Calculated elastic constant C44, lattice parameter a and Young's modulus of crystals of space group P4mm that contain nickel

Calculated elastic constant C44, lattice parameter a and Young's modulus are given for 7 crystals of space group P4mm that contain nickel, using MEAM as implemented in LAMMPS.

\begin{tabular}{lrrr}
\hline
crystal & C44 (GPa) & a (Å) & Young's modulus (GPa) \\
\hline
CrFeNi2 & 76.2 & 2.5189 & 158.8 \\
Fe4CoNi3 & 82.3 & 2.4909 & 159.7 \\
MnFeNi2 & 76.4 & 2.5219 & 159.7 \\
Mn3Co3Ni4 & 83.2 & 2.5278 & 187.3 \\
FeCoNi2 & 89.1 & 2.4691 & 197.1 \\
Fe3Co3Ni4 & 89.2 & 2.4814 & 205.1 \\
MnFeCo3Ni3 & 93.0 & 3.5386 & 208.6 \\
\hline
\end{tabular}

In general, Young's modulus and elastic constant C44 rise together in this set. The highest elastic constant C44 in the table belongs to MnFeCo3Ni3 (93.0 GPa), the lowest to CrFeNi2 (76.2 GPa).